This entry collects electron affinity, ionisation energy and mean nearest-neighbour distance for 10 films that contain aluminium. None of the values is measured: I calculated all of them in VASP 6.6.1 with PBEsol.

\begin{tabular}{lrrrrr}
\hline
crystal & crystal structure & film & electron affinity (eV) & ionisation energy (eV) & mean nearest-neighbour distance (Å) \\
\hline
Al2O3(11-20) & R3m & 4.5 Å & 3.562 & 6.43 & 1.77 \\
Al2PN(11-20) & P3m1 & 3.5 Å & 3.158 & 5.76 & 1.91 \\
InAlN2(010) & Pna2\_1 & 13.3 Å & 4.306 & 5.62 & 1.93 \\
AlBAs2(11-20) & R3m & 3.7 Å & 4.076 & 5.53 & 2.09 \\
AlGa2P3(100) & C2 & 11.6 Å & 4.357 & 5.43 & 2.34 \\
Al3Sb2P(100) & Imm2 & 6.3 Å & 5.126 & 5.19 & 2.46 \\
Al5SbAs4(100) & I-4m2 & 8.2 Å & 4.326 & 5.01 & 2.46 \\
AlInSbP(11-20) & R3m & 6.3 Å & 4.898 & 5.00 & 2.50 \\
Al3GaSb4(11-20) & R3m & 10.9 Å & 4.347 & 4.77 & 2.65 \\
Al2InSb3(100) & I-4m2 & 11.1 Å & 4.277 & 4.72 & 2.69 \\
\hline
\end{tabular}

Of the crystals listed, Al2InSb3(100) has the largest mean nearest-neighbour distance, 2.69 Å, and Al2O3(11-20) the smallest, 1.77 Å. Where one crystal has a larger mean nearest-neighbour distance than another, its ionisation energy is usually lower.